# Crystals with the Heusler structure and their mean nearest-neighbour distance and formation energy

The table holds 11 crystals with the Heusler structure. It lists their mean nearest-neighbour distance and formation energy. The unnamed code was used to compute these with r2SCAN+rVV10. Mean atomic mass is taken from the formula. It is not part of the computed results.

| crystal | mean nearest-neighbour distance (Å) | formation energy (eV/atom) | mean atomic mass (u) |
|---|---|---|---|
| Al2PtIr | 2.6207 | -0.915 | 110.3 |
| AlFe2Mo | 2.5111 | 0.013 | 58.7 |
| TmInAu2 | 2.9855 | -0.666 | 169.4 |
| LiCo2Si | 2.3367 | -0.309 | 38.2 |
| LiIr2Si | 2.4921 | -0.723 | 104.9 |
| AlOs2Mo | 2.6420 | -0.172 | 125.8 |
| AlNiCu2 | 2.4686 | -0.213 | 53.2 |
| NiCu2Sn | 2.5871 | 0.054 | 76.1 |
| AuPd2Sn | 2.7827 | -0.395 | 132.1 |
| NiCu2Sb | 2.6097 | 0.176 | 76.9 |
| Al2RhIr | 2.5804 | -1.090 | 87.3 |

Crystals with a higher mean atomic mass mostly have a larger mean nearest-neighbour distance as well. This is a tendency, not a strict rule. An exception: LiIr2Si has a mean atomic mass of 104.9 u, above the 76.1 u of NiCu2Sn. Its mean nearest-neighbour distance, 2.4921 Å, is smaller than the 2.5871 Å of NiCu2Sn. The mean nearest-neighbour distance ranges from 2.3367 Å to 2.9855 Å. The low end is LiCo2Si. The high end is TmInAu2.